## Computed elastic constant C33 and refractive index at 193 nm for crystals that contain aluminium

We calculate the elastic constant C33 and refractive index at 193 nm of 14 crystals that contain aluminium with PBEsol, using VASP, and collect the results in the table below.

<table>
<tr><th>crystal</th><th>structure</th><th>C33 (GPa)</th><th>refractive index at 193 nm</th></tr>
<tr><td>AlAgO2</td><td>R-3m</td><td>498.9</td><td>0.91</td></tr>
<tr><td>AlAs</td><td>wurtzite</td><td>146.7</td><td>1.11</td></tr>
<tr><td>AlCuO2</td><td>P6_3/mmc</td><td>580.1</td><td>1.54</td></tr>
<tr><td>AlGaAg2Se4</td><td>I-4</td><td>71.9</td><td>1.84</td></tr>
<tr><td>TaAlPb2O6</td><td>P4/mmm</td><td>300.6</td><td>1.91</td></tr>
<tr><td>Al2TeS2</td><td>I4_1md</td><td>52.0</td><td>1.96</td></tr>
<tr><td>AlAgSe2</td><td>I-42d</td><td>73.0</td><td>2.02</td></tr>
<tr><td>Li2AlGaSe4</td><td>I-4</td><td>52.2</td><td>2.13</td></tr>
<tr><td>LaYAl2O6</td><td>P-3m1</td><td>271.5</td><td>2.40</td></tr>
<tr><td>LaAlO3</td><td>R-3c</td><td>407.6</td><td>2.43</td></tr>
<tr><td>LaScAl2O6</td><td>P-3m1</td><td>279.6</td><td>2.52</td></tr>
<tr><td>AlRu</td><td>CsCl type</td><td>402.5</td><td>2.81</td></tr>
<tr><td>AlCuS2</td><td>I-42d</td><td>123.2</td><td>3.20</td></tr>
<tr><td>AlN</td><td>wurtzite</td><td>355.5</td><td>3.22</td></tr>
</table>

The highest refractive index at 193 nm belongs to AlN, with 3.22. At the other end, the refractive index at 193 nm of AlAgO2 is lowest, with 0.91. No consistent trend links the refractive index at 193 nm to the elastic constant C33 among the crystals listed. The elastic constant C33 separates AlCuS2 (123.2 GPa) clearly from AlN (355.5 GPa), even though their values of refractive index at 193 nm are nearly equal at 3.20 and 3.22. For the 3 crystals that contain silver, we find a mean refractive index at 193 nm of 1.59. The remaining crystals average 2.29.